Below are 6 crystals of space group I-42m with their extinction coefficient at 589 nm, band gap, refractive index at 193 nm and reflectance at 589 nm. All values were calculated with PBEsol using GPAW 26.7.0.

| crystal | extinction coefficient at 589 nm | band gap (eV) | refractive index at 193 nm | reflectance at 589 nm (%) |
|---|---|---|---|---|
| ZnBePb2As4 | 2.06 | 0.000 | 0.98 | 42.63 |
| Cu2HgGeS4 | 1.15 | 0.000 | 2.19 | 30.89 |
| CdCu2SiSe4 | 0.86 | 0.335 | 2.01 | 31.52 |
| CdCu2SiTe4 | 1.02 | 0.390 | 1.46 | 34.98 |
| ZnIn2SnSb4 | 1.65 | 0.000 | 0.75 | 40.87 |
| ZrZnAg2Se4 | 0.74 | 0.890 | 1.88 | 37.73 |

The extinction coefficient at 589 nm and the band gap mostly move in opposite directions, so a higher extinction coefficient at 589 nm usually means a smaller band gap. Compare CdCu2SiTe4 with CdCu2SiSe4. Although the extinction coefficient at 589 nm of CdCu2SiTe4 is higher (1.02 against 0.86), its band gap is larger, at 0.390 eV against 0.335 eV. As usual with PBEsol, the calculated band gaps are likely smaller than measured ones.